The table holds 19 crystals that contain tungsten. It lists their formation energy, mean nearest-neighbour distance and density. VASP was used to compute these with rev-vdW-DF2. The mean atomic mass is a property of the formula. The calculations do not produce it.

```
crystal       structure  formation energy (eV/atom)  mean nearest-neighbour distance (Å)  density (g/cm³)  mean atomic mass (u)
PdWO4              Cmmm                       -1.53                                1.950              7.7                 59.04
NbWO4             P-3m1                       -2.23                                2.061              7.9                 56.79
Ta2W4C5N             Cm                       -0.35                                2.196             15.1                 97.61
VWS4               Pmmn                       -0.99                                2.366              5.7                 60.50
Ti2WMoS8             Pm                       -1.15                                2.418              4.8                 52.67
CuWSe4             P2/m                       -0.15                                2.472              7.4                 93.88
NbW2Mo3Se6S6      P-62m                       -0.87                                2.480              6.8                 78.59
WMo3Se8           P-6m2                       -0.65                                2.541              7.4                 91.95
PtWSe4             P3m1                       -0.26                                2.543              8.9                115.80
TaW3Si5              Cm                       -0.23                                2.553             11.1                 96.99
WMoSnSe6           P3m1                       -0.26                                2.612              7.2                 96.93
Nb2W2Te3Se5        P3m1                       -0.51                                2.626              8.0                110.93
Re3WTe7S             Pm                       -0.03                                2.648              9.4                138.98
WAsI                 Pm                        0.13                                2.656              9.1                128.55
Ta2W2Te5Se3        P3m1                       -0.35                                2.675              9.1                133.71
VWMo2Te8           Pmm2                       -0.20                                2.712              8.0                120.62
WMoTe4             P3m1                       -0.15                                2.734              8.6                131.70
Nb2WMoTe8          Pmm2                       -0.29                                2.747              8.0                123.87
Ti3WTe8            Imm2                       -0.44                                2.766              7.0                112.35
```

The density mostly grows with the mean atomic mass. A few crystals may break this pattern. An exception: WMoTe4 has a mean atomic mass of 131.70 u, above the 97.61 u of Ta2W4C5N. Its density, 8.6 g/cm³, is lower than the 15.1 g/cm³ of Ta2W4C5N. Density is mean atomic mass over volume per atom. The atoms of WMoTe4 are heavier than those of Ta2W4C5N. But they take up more room, 25.404 Å³ against 10.699 Å³. The larger volume wins. Hence WMoTe4 is the less dense crystal. Consider the 3 crystals that contain tantalum. On average their density is 11.8 g/cm³. The other crystals average 7.6 g/cm³. Of all crystals here, Ta2W4C5N has the highest density. Its value is 15.1 g/cm³. The lowest density is that of Ti2WMoS8, at 4.8 g/cm³. Compare Ta2W4C5N with WMoSnSe6. Their mean atomic masses are close, 97.61 u and 96.93 u. Their densities are not, 15.1 g/cm³ and 7.2 g/cm³.

Calculations of this kind do not show whether all of these crystals can be made. Some exist only on paper.